Below are layer spacing, minimum direct gap and mean nearest-neighbour distance for 8 sheets that contain indium. Every value comes from rev-vdW-DF2 calculations done in VASP 6.6.1.

```
crystal                            form  layer spacing (Å)  minimum direct gap (eV)  mean nearest-neighbour distance (Å)
AlInTeSe                       2 layers             8.6157                      0.5                                 2.66
GaIn3Se3S                      2 layers             8.2874                      1.0                                 2.56
In2Te5                         2 layers             6.7773                      1.1                                 2.84
In2SeS                         2 layers             8.3410                      1.2                                 2.58
InS                            2 layers             8.1554                      1.3                                 2.54
GaInS2     turned 180°, S over a hollow             7.9238                      1.4                                 2.45
In2IBr                         3 layers             6.2471                      1.5                                 3.13
In2BrCl                        2 layers             6.1351                      1.6                                 2.94
```

Looking down the minimum direct gap column, the values run from 0.5 eV for AlInTeSe to 1.6 eV for In2BrCl. On the whole, minimum direct gap and layer spacing move in opposite directions. Where the minimum direct gap is larger, the layer spacing is mostly smaller. An exception is InS against In2Te5. Its minimum direct gap is larger (1.3 eV against 1.1 eV), yet its layer spacing is larger (8.1554 Å against 6.7773 Å). Among the 3 crystals that contain selenium, the mean minimum direct gap comes to 0.9 eV, while the others have a mean of 1.4 eV.